The table lists the band gaps of 21 crystals of four elements, calculated with G0W0@PBEsol in VASP. Structural relaxation was done separately, with PBEsol. No calculation is needed for the mean atomic mass, which follows from the formula.

<table>
<tr><th>crystal</th><th>structure</th><th>mean atomic mass (u)</th><th>band gap (eV)</th></tr>
<tr><td>GaInCu2O4</td><td>P2/m</td><td>47.0</td><td>1.68</td></tr>
<tr><td>Hf2TiSiO8</td><td>I-4m2</td><td>46.7</td><td>6.20</td></tr>
<tr><td>Zn2CdTe2Se</td><td>P3m1</td><td>96.2</td><td>0.79</td></tr>
<tr><td>AlInAsP</td><td>P3m1</td><td>61.9</td><td>1.90</td></tr>
<tr><td>HfTiPb2O6</td><td>P4/mmm</td><td>73.7</td><td>2.75</td></tr>
<tr><td>HfTiNi2Si2</td><td>P-4m2</td><td>66.7</td><td>1.08</td></tr>
<tr><td>MgZnTeSe</td><td>Pmm2</td><td>74.1</td><td>2.25</td></tr>
<tr><td>Zr2HfTiO8</td><td>I-42m</td><td>44.7</td><td>5.42</td></tr>
<tr><td>SiGe2SnO8</td><td>P2/m</td><td>35.0</td><td>3.78</td></tr>
<tr><td>KScHf2O6</td><td>Amm2</td><td>53.7</td><td>5.66</td></tr>
<tr><td>InCuW2O8</td><td>P2</td><td>56.2</td><td>1.17</td></tr>
<tr><td>Zr2HfTiO8</td><td>I-4</td><td>44.7</td><td>5.34</td></tr>
<tr><td>GaInAsP</td><td>Pmm2</td><td>72.6</td><td>0.95</td></tr>
<tr><td>Ba2LaNbO6</td><td>C2/m</td><td>60.2</td><td>4.59</td></tr>
<tr><td>NaCNO</td><td>R3m</td><td>16.3</td><td>7.63</td></tr>
<tr><td>Cu3TeS3Cl</td><td>R3m</td><td>56.2</td><td>1.20</td></tr>
<tr><td>ScAl2GaN4</td><td>P3m1</td><td>28.1</td><td>4.43</td></tr>
<tr><td>Sr2HfGeO6</td><td>Fm-3m</td><td>52.2</td><td>6.54</td></tr>
<tr><td>Mg2TiGeO6</td><td>R3</td><td>26.5</td><td>5.58</td></tr>
<tr><td>ZrHfSn2O8</td><td>P-4m2</td><td>52.9</td><td>4.93</td></tr>
<tr><td>Rb2InAgF6</td><td>Fm-3m</td><td>50.8</td><td>4.37</td></tr>
</table>

In most cases, the crystal with the larger band gap has the lower mean atomic mass. KScHf2O6 and SiGe2SnO8 go against this. KScHf2O6 has the larger band gap (5.66 eV against 3.78 eV), yet its mean atomic mass is higher: 53.7 u against 35.0 u.

The tendency fails for Ba2LaNbO6 and GaInCu2O4 too: with 4.59 eV against 1.68 eV, Ba2LaNbO6 has the larger band gap, but with 60.2 u against 47.0 u, its mean atomic mass is higher than that of GaInCu2O4. For the 3 crystals that contain copper, the band gap averages 1.35 eV. For the remaining crystals it averages 4.12 eV. Of all entries, NaCNO has the largest band gap and Zn2CdTe2Se the smallest: 7.63 eV and 0.79 eV.